Using VASP 6.6.1 with PBEsol, we calculated the bulk modulus, mean nearest-neighbour distance and longitudinal speed of sound of 15 crystals that contain cadmium. Here are the numbers.

```
crystal      structure  bulk modulus (GPa)  mean nearest-neighbour distance (Å)  longitudinal speed of sound (km/s)
MgZn2CdO4          R3m               124.1                               1.9875                                 5.6
AlCdSbSe           R3m                52.0                               2.5497                                 4.1
HgCdSe2            R3m                51.8                               2.6456                                 3.2
Sc2CdO4         spinel               153.4                               2.1245                                 6.9
CdPbO3             R-3               124.6                               2.1745                                 4.5
MgZn8CdO10        P3m1               137.5                               1.9822                                 5.8
CdHg2S3          I-4m2                60.6                               2.5383                                 3.5
MgGa3InCdO8        R3m               161.3                               2.0233                                 6.3
MgZnCd3Te5         R3m                41.5                               2.7489                                 3.4
Be4CdSe4S         Imm2                75.5                               2.2386                                 5.4
MgCd2Se3          P3m1                50.6                               2.6034                                 3.8
YCdAg2         Heusler                86.1                               2.9720                                 3.7
CdHg3S4          P-43m                60.6                               2.5371                                 3.4
Ca2CdPd2          Immm                67.6                               2.8109                                 4.1
Mg2CdTe2Se        P3m1                40.8                               2.6866                                 3.7
```

Crystals with a higher longitudinal speed of sound tend to have a smaller mean nearest-neighbour distance, though not in every case. For Ca2CdPd2 against CdHg3S4 it works the other way: the higher longitudinal speed of sound belongs to Ca2CdPd2 (4.1 km/s against 3.4 km/s), but the mean nearest-neighbour distance of Ca2CdPd2 is larger (2.8109 Å against 2.5371 Å). Looking at the mean nearest-neighbour distance, YCdAg2 comes out on top with 2.9720 Å, and MgZn8CdO10 comes last with 1.9822 Å.